Calculated density of states near the Fermi level and work function of films with (11-20) faces

Here we look at 17 films with (11-20) faces. Their density of states near the Fermi level and work function, given in the table, come from calculations with PBEsol carried out in GPAW. The crystal structures used here had been relaxed beforehand with another method, PBE.

\begin{tabular}{lrrrr}
\hline
crystal & crystal structure & film & DOS within 0.2 eV of the Fermi level (states/eV per atom) & work function (eV) \\
\hline
Bi(11-20) & R-3m & 13.7 Å & 0.305 & 3.9 \\
Cu(11-20) & hcp & 5.1 Å & 0.340 & 4.2 \\
AlCu(11-20) & WC type & 8.4 Å & 0.386 & 4.2 \\
CoAuSi4(11-20) & R-3m & 7.8 Å & 0.403 & 4.8 \\
CuAuSn2(11-20) & P-6m2 & 10.8 Å & 0.410 & 4.2 \\
TiBeB(11-20) & P-6m2 & 8.2 Å & 0.570 & 4.3 \\
ZrTe(11-20) & WC type & 11.4 Å & 0.588 & 3.7 \\
Cu2TeSe(11-20) & P-6m2 & 10.1 Å & 0.608 & 5.0 \\
MoN(11-20) & WC type & 8.6 Å & 0.642 & 4.5 \\
VN(11-20) & WC type & 8.2 Å & 0.644 & 4.1 \\
HfGa(11-20) & WC type & 10.9 Å & 0.811 & 3.3 \\
AlCo(11-20) & R-3m & 8.1 Å & 0.937 & 4.2 \\
Co2PBr(11-20) & P-6m2 & 4.9 Å & 1.070 & 4.7 \\
CoCu(11-20) & WC type & 6.2 Å & 1.087 & 4.0 \\
Zr3Hf2Ga(11-20) & – & 10 Å, Ga at the surface & 1.272 & 3.7 \\
CoRh(11-20) & WC type & 6.6 Å & 1.409 & 4.5 \\
Ti2Ta(11-20) & – & 9 Å, Ta at the surface & 1.574 & 3.9 \\
\hline
\end{tabular}

If we compare the work function with the density of states near the Fermi level, no clear pattern emerges from these crystals. The work function ranges from 3.3 eV for HfGa(11-20) up to 5.0 eV for Cu2TeSe(11-20).